**Formation energies for a set of crystals of three elements**

For 8 crystals of three elements, the formation energies were calculated with RPA@r2SCAN, using VASP. The values are collected below. Before these calculations, the structures had been relaxed with r2SCAN. Mean atomic masses are given for comparison. They follow from the formula and are not an output of the calculations.

```
crystal,mean atomic mass (u),formation energy (eV/atom)
W2SiGe (Cmmm),117,0.38
InNi2Au (P4/mmm),107,-0.13
InMoO4 (Cmmm),46,-1.85
NbInO4 (I-4m2),45,-2.33
TaMo3C4 (Pm-3m),65,-0.09
TiSnO4 (I-4m2),38,-2.48
CaAu2Sn2 (C2/m),134,-0.45
LaSiO (R-3m),61,-2.19
```

The formation energy ranges from -2.48 eV/atom for TiSnO4 up to 0.38 eV/atom for W2SiGe. On the whole, the mean atomic mass rises with the formation energy: where the formation energy is higher, the mean atomic mass tends to be higher too.

TaMo3C4 and CaAu2Sn2 go the other way. Although the formation energy of TaMo3C4 is higher (-0.09 eV/atom versus -0.45 eV/atom), its mean atomic mass of 65 u is lower than the 134 u found for CaAu2Sn2. Split by whether they contain oxygen, the crystals give mean formation energies of -2.21 eV/atom (the 4 that do) and -0.07 eV/atom (the rest).